Calculated effective electron masses for 10 crystals that contain yttrium. Method: PBE. Code: CP2K. Before these runs, all structures were relaxed with LDA. Mean atomic mass here is a formula value, not an output of the runs.

```
crystal            mean atomic mass (u)  electron mass (mₑ)
YGaBiN3 (P3m1)                    68.27                0.15
LuY2ScTa4O16 (C2)                 57.40                1.47
LaYO3 (P3m1)                      55.16                0.86
Y3GaInN5 (R3m)                    52.13                0.43
YTaGe2O6 (Fm-3m)                  51.11                0.29
La2YScO6 (Cm)                     50.77                1.48
Y2HfSiO7 (Cm)                     45.13                0.50
YSc3In2N6 (C2/m)                  44.79                0.31
Y4ZrHfSi2O14 (Cm)                 41.16                0.50
YAlGaN3 (P3m1)                    37.94                0.38
```

Sorting by effective electron mass says little about mean atomic mass here. For effective electron mass, La2YScO6 is at the top with 1.48 mₑ and YGaBiN3 at the bottom with 0.15 mₑ.